Each row is one of 7 point defects in crystals that contain oxygen. The columns hold the change in volume per atom, maximum atomic spin moment, maximum gap near the Fermi level and distance to the site's neighbours. We calculated them in the unnamed code with PBE.

| crystal | crystal structure | defect | change in volume (%) | max. spin moment of an atom (μB) | max. gap near the Fermi level (eV) | mean distance to neighbours (Å) |
|---|---|---|---|---|---|---|
| CsPH2O4 | P2_1/m | Si-doped, cell of 32 atoms | 4.97 | 0.1 | 4.83 | 1.641 |
| Sc2O3 | R-3c | 3.57% Pb | 1.23 | 0.1 | 2.23 | 2.350 |
| CdSO4 | Pmn2_1 | Cu-doped, cell of 24 atoms | 0.43 | 0.6 | 2.04 | 2.281 |
| MgZnO2 | P3m1 | Ag-doped, cell of 36 atoms | 1.70 | 0.3 | 1.31 | 2.239 |
| ScBiO3 | R3c | Mn-doped, cell of 30 atoms | -1.33 | 3.2 | 1.04 | 2.082 |
| Li2PdO2 | Immm | 10% N | 0.88 | 0.4 | 0.46 | 2.059 |
| Na2CoSnO4 | C2/m | Sb-doped, cell of 32 atoms | 4.66 | 2.3 | 0.25 | 2.297 |

The largest maximum gap near the Fermi level belongs to Si-doped CsPH2O4 (4.83 eV). The smallest maximum gap near the Fermi level belongs to Sb-doped Na2CoSnO4 (0.25 eV). Crystals with a larger maximum atomic spin moment tend to have a smaller maximum gap near the Fermi level. The tendency does not always hold. For Cu-doped CdSO4 the maximum atomic spin moment is 0.6 μB, for Ag-doped MgZnO2 it is 0.3 μB. The maximum gap near the Fermi level of Cu-doped CdSO4 is 2.04 eV, which is larger than the 1.31 eV of Ag-doped MgZnO2.